For 18 crystals that contain yttrium, we compute the bulk modulus and Debye temperature with PET-OMAD-S, using UPET 0.3.1, and collect the results in the table below.

| crystal | structure | bulk modulus (GPa) | elastic Debye temperature (K) |
|---|---|---|---|
| Y2Sc4AlGaN8 | Fmmm | 192.3 | 716.83 |
| YSc2GaN4 | R3m | 190.0 | 596.68 |
| Y2ScAlN4 | R3m | 185.5 | 671.65 |
| YScIn2N4 | R-3m | 175.9 | 512.09 |
| Y2Sc2GaN5 | I4/mmm | 174.6 | 672.87 |
| Ba2YNbO6 | Fm-3m | 139.5 | 476.90 |
| YScN2 | P3m1 | 139.1 | 467.27 |
| YNb5VSn6 | Cmm2 | 119.1 | 358.57 |
| YCuAs2 | P4/nmm | 94.0 | 311.42 |
| Y3Sc2InP6 | P3m1 | 89.1 | 382.83 |
| Y4Cu3Ir | Im-3m | 87.8 | 275.76 |
| YSc3Cu4 | Im-3m | 85.4 | 332.71 |
| NaYO2 | R-3m | 84.9 | 458.51 |
| YAuPb | half-Heusler | 74.9 | 199.93 |
| Y2ZnHg | Heusler | 65.4 | 222.51 |
| LuYIn6 | P4/mmm | 61.3 | 200.90 |
| Y3ZnTl2 | P-3m1 | 60.9 | 192.08 |
| LuYTl6 | P4/mmm | 50.8 | 129.37 |

Most crystals follow one pattern here: the higher the bulk modulus, the higher the Debye temperature. Compared with NaYO2, YCuAs2 goes against the trend. It has a higher bulk modulus, 94.0 GPa instead of 84.9 GPa, and still its Debye temperature of 311.42 K is lower than the 458.51 K of NaYO2. The Debye temperature ranges from 129.37 K for LuYTl6 up to 716.83 K for Y2Sc4AlGaN8.